For each of 15 oxygen vacancies, we calculated the outward shift of the neighbours and defect formation energy with SevenNet-0, using SevenNet, and the results are collected in the table below.

```
crystal    crystal structure                                                                              defect  mean outward shift of neighbours (Å)  defect formation energy (eV)
Al3GaO6                   Cm                                           O vacancy (site 1 of 6), cell of 29 atoms                                   0.0                          7.05
Y2SiGeO7                  Cm                                           O vacancy (site 5 of 5), cell of 32 atoms                                  -0.2                          6.47
Zr3HfO8                 Pmm2                                           O vacancy (site 5 of 6), cell of 23 atoms                                   0.1                          6.25
Mg4ZnO5                 C2/m                                 O vacancy (next to 4 Mg and 2 Zn), cell of 29 atoms                                  -0.1                          5.78
HfTi3O8                P-4m2                                           O vacancy (site 3 of 4), cell of 47 atoms                                   0.1                          5.15
MgTi2O5                 Cmcm                                 O vacancy (next to 2 Mg and 2 Ti), cell of 47 atoms                                   0.2                          4.87
ZrHfGe2O8                I-4                                           O vacancy (site 1 of 2), cell of 23 atoms                                  -0.4                          3.96
HfGeSn2O8               Cmm2                                           O vacancy (site 3 of 4), cell of 23 atoms                                  -0.2                          3.91
In2CdO4               spinel                                                         O vacancy, cell of 27 atoms                                   0.0                          3.73
IrRu3O8                 C2/m                                           O vacancy (site 3 of 3), cell of 23 atoms                                   0.0                          3.48
TaSbO5                  C2/m                                 O vacancy (next to 1 Sb and 2 Ta), cell of 27 atoms                                   0.1                          3.31
CuRhO2                  R-3m                 O vacancy, +3% biaxial strain in the (0001) plane, cell of 27 atoms                                  -0.3                          2.70
NaCuO2                  Cmcm                                                         O vacancy, cell of 31 atoms                                   0.0                          1.93
Na2LiSbO4              P-6m2  O vacancy (next to 1 Sb), −1% biaxial strain in the (0001) plane, cell of 31 atoms                                   0.0                          1.06
MgO                 wurtzite                                                         O vacancy, cell of 35 atoms                                   0.0                          0.91
```

In this table the outward shift of the neighbours and the defect formation energy show no clear relation to each other. The defect formation energy ranges from 0.91 eV for the O vacancy in MgO up to 7.05 eV for the O vacancy in Al3GaO6.

We treat every defect as neutral, and the defect energies assume that atoms are exchanged with the pure elements.